### Calculated values of Debye temperature and lattice parameter a for crystals of space group P2/m

We calculated the Debye temperature and lattice parameter a of 8 crystals of space group P2/m with rigid-ion Morse as implemented in LAMMPS, and the values are collected in the table.

| crystal | elastic Debye temperature (K) | a (Å) |
|---|---|---|
| Si3GeO8 | 913 | 4.303 |
| TiSi3O8 | 912 | 4.327 |
| SiGe3O8 | 833 | 4.381 |
| SiGeSn2O8 | 693 | 4.533 |
| SiSn3O8 | 631 | 4.597 |
| GeSn3O8 | 628 | 4.664 |
| Zr3GeO8 | 679 | 4.731 |
| Li2CoGeO4 | 602 | 5.072 |

In most cases, a higher Debye temperature was accompanied by a smaller lattice parameter a. An exception was Zr3GeO8, whose Debye temperature of 679 K exceeded the 631 K of SiSn3O8, while its lattice parameter a of 4.731 Å was larger than the 4.597 Å of SiSn3O8. The 5 crystals that contain silicon had a mean Debye temperature of 796 K, compared with 636 K for the remainder.